## Band gaps of crystals that contain tellurium, calculated values

The table lists the band gaps of 11 crystals that contain tellurium, calculated with HSEsol in VASP 6.6.1. The structures used here are those obtained from an earlier relaxation with r2SCAN. Mean atomic mass is included as a quantity fixed by the formula, independent of the calculations.

```
crystal             band gap (eV)  mean atomic mass (u)
MoTeO6 (P4/mbm)             1.261                  39.9
Cr5Te8 (C2/m)               0.000                  98.5
Pb4Te3S (Pm-3m)             0.407                 155.5
Au3PTe4 (I-42m)             0.000                 141.5
AgInTe2 (I-42d)             0.790                 119.5
Cs2TeI6 (Fm-3m)             1.964                 128.3
FeTe (NiAs type)            0.000                  91.7
PdSnTe2S2 (P2/m)            0.000                  90.7
Pb2TeSe (P4/mmm)            0.530                 155.2
NbTe4 (P4/mcc)              0.000                 120.7
Mg3ZnTe2Se2 (Cmmm)          0.401                  68.9
```

For these crystals, band gap and mean atomic mass vary largely independently of one another. Pb4Te3S and Mg3ZnTe2Se2 have nearly the same band gap (0.407 eV and 0.401 eV) but clearly different values of mean atomic mass (155.5 u and 68.9 u).